For 10 crystals with the fluorite structure, I calculated the band gaps with AM05 in Elk 10.4.9, and the results are in the table below. For the geometries, I used structures relaxed with PBEsol. Keep in mind that the mean atomic mass comes from the formula, not from the calculations.

| crystal | band gap (eV) | mean atomic mass (u) |
|---|---|---|
| CaF2 | 7.45 | 26.0 |
| SrF2 | 7.10 | 41.9 |
| BaF2 | 7.06 | 58.4 |
| CaCl2 | 4.81 | 37.0 |
| HfO2 | 3.76 | 70.2 |
| ZrO2 | 3.33 | 41.1 |
| TiO2 | 1.08 | 26.6 |
| CoSi2 | 0.00 | 38.4 |
| NiSi2 | 0.00 | 38.3 |
| RuSi2 | 0.00 | 52.4 |

For these crystals, the mean atomic mass does not follow the band gap in any obvious way. Down the group, the band gap decreases step by step: CaF2 7.45 eV, SrF2 7.10 eV, BaF2 7.06 eV.